Here the band gap and mean nearest-neighbour distance of 12 single layers that contain oxygen are shown. Each value was calculated in GPAW, with PBEsol as the method.

| crystal | band gap (eV) | mean nearest-neighbour distance (Å) |
|---|---|---|
| Ge3SnO4 | 2.36 | 1.959 |
| WSO6 | 0.00 | 1.711 |
| TiMnBr2O2 | 0.00 | 2.166 |
| ZrMo2O8 | 3.28 | 1.773 |
| SrSn3O4 | 1.70 | 2.195 |
| SnSO4 | 4.40 | 1.602 |
| WMoO4 | 1.16 | 2.019 |
| CdWMoO6 | 0.00 | 1.890 |
| Pb4SO3 | 1.51 | 2.360 |
| NbMo3O8 | 0.00 | 2.021 |
| WMoS2O2 | 1.27 | 2.137 |
| ReW2MoO8 | 0.00 | 2.022 |

The table can be split into the 3 crystals that contain tin and the rest. The mean band gap is 2.82 eV for the first group and 0.80 eV for the second. No clear relation between mean nearest-neighbour distance and band gap can be seen in this table.